**The estimated Vickers hardness and transverse speed of sound of crystals of space group I-4m2 that contain carbon**

For 9 crystals of space group I-4m2 that contain carbon we list here the estimated Vickers hardness and transverse speed of sound, which were obtained from calculations with PET-OMAD-S, carried out in UPET.

| crystal | estimated Vickers hardness (GPa) | transverse speed of sound (km/s) |
|---|---|---|
| Si5Ge3C2 | 9.50 | 4.0 |
| Si3GeC2 | 11.68 | 4.5 |
| Si5C | 9.44 | 4.9 |
| Si2Ge2SnC | 4.71 | 2.5 |
| Si2GeSnC2 | 10.69 | 3.8 |
| Si4SnC5 | 22.27 | 5.9 |
| GeSn3C2 | 6.95 | 2.7 |
| Ge5C | 7.03 | 2.9 |
| Ge4SnC | 4.76 | 2.3 |

The transverse speed of sound broadly follows the estimated Vickers hardness, so that crystals whose estimated Vickers hardness is higher tend to have a transverse speed of sound that is higher too. A departure from this tendency is seen for Si2GeSnC2 and Si5C. Of the two, Si2GeSnC2 has the higher estimated Vickers hardness, 10.69 GPa compared with 9.44 GPa, whereas its transverse speed of sound, 3.8 km/s, is lower than the 4.9 km/s of Si5C.